## Values of volume per atom and formation energy calculated for crystals that contain titanium

We calculated the volume per atom and formation energy of 8 crystals that contain titanium with SevenNet-l3i5+D3(BJ) in SevenNet 0.13.0 and list the results below. The mean atomic mass is independent of the calculations, being determined by the formula.

```
crystal,structure,volume per atom (Å³),mean atomic mass (u),formation energy (eV/atom)
HfTiO4,P2_1,10.20,48.4,-3.29
ZrTiO4,C2,13.17,33.8,-3.18
TiO2,P4_2/mnm,10.51,26.6,-3.05
Na3TiF8,Cmcm,14.33,22.4,-2.90
Sr2TiSnO6,P4/mmm,12.82,43.8,-2.77
Ba2TiSnO6,Amm2,13.82,53.7,-2.76
ZrTiPb2O6,P4/mmm,13.55,64.9,-2.38
Ti2N2O,Cmc2_1,16.28,27.9,-1.81
```

No crystal in the table exceeds Ti2N2O in volume per atom, at 16.28 Å³, and none falls below HfTiO4, at 10.20 Å³. Ordered by volume per atom, the crystals fall roughly into the same order of formation energy. One departure from this trend concerns Na3TiF8 and ZrTiPb2O6. Although the volume per atom of Na3TiF8 is larger (14.33 Å³ versus 13.55 Å³), its formation energy is lower (−2.90 eV/atom versus −2.38 eV/atom).